Formation energy and band gap of crystals that contain caesium

Calculations with LDA in GPAW give the formation energy and band gap of the 13 crystals that contain caesium shown in the table. Calculations of this kind do not show whether all of these crystals can be made. Some of them exist only on paper.

| crystal | formation energy (eV/atom) | band gap (eV) |
|---|---|---|
| Cs2GePbI6 (Pmc2_1) | -1.262 | 2.022 |
| Cs2Zn3N2O (P6/mmm) | -0.107 | 0.000 |
| CsTlI3 (cubic perovskite) | -1.165 | 0.000 |
| CsYS2 (R-3m) | -2.036 | 1.811 |
| CsNaMgSe2 (P-4m2) | -0.827 | 1.334 |
| Cs2FeAsI (Ima2) | -0.488 | 0.000 |
| CsPb4As3 (P4/mmm) | -0.070 | 0.000 |
| CsHg4As3 (P4/mmm) | -0.057 | 0.000 |
| CsInF3 (Fm-3m) | -2.663 | 2.478 |
| Cs2Zn3SN2 (P6/mmm) | -0.259 | 0.572 |
| Cs2TeCl6 (Fm-3m) | -1.557 | 2.292 |
| CsSc3Au2Te6 (C2/m) | -0.969 | 0.000 |
| CsAlO2 (Fd-3m) | -2.825 | 4.526 |

Reading down the formation energy column, the highest value is that of CsHg4As3, -0.057 eV/atom, and the lowest value is that of CsAlO2, -2.825 eV/atom. As a rule, though not without exception, a crystal with a higher formation energy has a smaller band gap. Compare Cs2Zn3SN2 and CsTlI3: the formation energy is -0.259 eV/atom for Cs2Zn3SN2 and -1.165 eV/atom for CsTlI3, so Cs2Zn3SN2 has the higher formation energy. Its band gap, however, is larger: 0.572 eV against 0.000 eV. Averaged over the 3 crystals that contain arsenic, the formation energy is -0.205 eV/atom, compared with -1.367 eV/atom for the remaining crystals.